**Young's modulus and Debye temperature across crystals that contain gallium, computed values**

For 15 crystals that contain gallium we computed the Young's modulus and Debye temperature with r2SCAN+D3(BJ) in GPAW, and the results are collected in the table.

| crystal | Young's modulus (GPa) | elastic Debye temperature (K) |
|---|---|---|
| GaBP2 (P-4m2) | 215.2 | 638 |
| GaP (wurtzite) | 139.6 | 446 |
| AlGa2P3 (I-4m2) | 137.3 | 477 |
| GaAlP2 (P-4m2) | 135.2 | 494 |
| GaAs (wurtzite) | 117.2 | 348 |
| AlGa2As3 (I-4m2) | 116.9 | 365 |
| AlGaInP3 (P3m1) | 116.5 | 409 |
| AlGaSbP (Pmm2) | 105.6 | 358 |
| GaIn3P4 (Amm2) | 98.8 | 331 |
| AlGaSbAs (Pmm2) | 98.1 | 322 |
| AlGaInAs3 (P3m1) | 96.7 | 317 |
| AlGa2Sb3 (I-4m2) | 86.4 | 280 |
| GaIn3Sb2P2 (Amm2) | 74.7 | 255 |
| AlGaInSb3 (P3m1) | 71.7 | 246 |
| GaIn3Sb4 (Amm2) | 61.7 | 213 |

Most crystals with a higher Debye temperature also show a higher Young's modulus, but this holds as a tendency rather than a rule. The tendency does not hold for GaAlP2 and GaP. The Debye temperature of GaAlP2 is higher, 494 K compared with 446 K, but its Young's modulus, 135.2 GPa, is lower than that of GaP, 139.6 GPa. Averaged over the 6 crystals that contain antimony, the Debye temperature is 279 K. For the remaining crystals the average is 425 K. The Debye temperature falls step by step in the series AlGa2P3 477 K, AlGa2As3 365 K, AlGa2Sb3 280 K, where only one element changes, each time to the one below it in the same group. GaBP2 has the highest Debye temperature in the table, at 638 K, and GaIn3Sb4 has the lowest Debye temperature, at 213 K.